Table of maximum zone-centre phonon frequency without LO shift and Debye temperature for crystals of four elements

The table lists the maximum zone-centre phonon frequency without LO shift and Debye temperature of 16 crystals of four elements. All values were calculated with SevenNet-l3i5 in SevenNet 0.13.0.

```
crystal              max. phonon at Γ, no LO shift (cm⁻¹)  elastic Debye temperature (K)
K2TaSbO6 (Fm-3m)                                   850.30                          602.0
Zr2NbCN2 (Imm2)                                    574.47                          595.3
Ta2VCN2 (P3m1)                                     781.97                          514.5
Zr2Si2SO7 (Cm)                                     964.33                          504.9
NbAlPb2O6 (P4/mmm)                                 682.89                          470.9
ZrHf2NbN4 (I-4m2)                                  498.55                          459.3
Nb4TlO5F (P4/mmm)                                  512.86                          396.4
HfWSiC (R3m)                                       562.20                          316.9
FeNiPdPt (Pmmm)                                    206.45                          305.4
CuAgIrRu (P4mm)                                    241.37                          303.6
MgCdPb2N4 (I-4)                                    490.69                          273.4
CoPdPt2Si4 (Pm)                                    394.45                          271.6
Sr2AgAuO4 (C2/m)                                   541.95                          271.4
TiSnPb2O6 (Amm2)                                   813.77                          263.0
Cd4Te2SeS (P4/mmm)                                 186.29                          213.3
Ge3Bi2Te3Se3 (C2/m)                                138.69                          186.4
```

The maximum zone-centre phonon frequency without LO shift ranges from 138.69 cm⁻¹ for Ge3Bi2Te3Se3 to 964.33 cm⁻¹ for Zr2Si2SO7. The Debye temperature and the maximum zone-centre phonon frequency without LO shift tend to rise together. Some crystals do not follow this. Compare ZrHf2NbN4 with TiSnPb2O6. The Debye temperature of ZrHf2NbN4 is higher, at 459.3 K versus 263.0 K. Its maximum zone-centre phonon frequency without LO shift, at 498.55 cm⁻¹ versus 813.77 cm⁻¹, is lower all the same. FeNiPdPt and Sr2AgAuO4 form a further exception. FeNiPdPt has the higher Debye temperature, 305.4 K against 271.4 K, yet its maximum zone-centre phonon frequency without LO shift is lower, 206.45 cm⁻¹ against 541.95 cm⁻¹. The mean maximum zone-centre phonon frequency without LO shift is 727.68 cm⁻¹ for the 6 crystals that contain oxygen. It is 407.51 cm⁻¹ for the remaining ones.

These results do not settle whether each crystal can be made. Some are purely theoretical.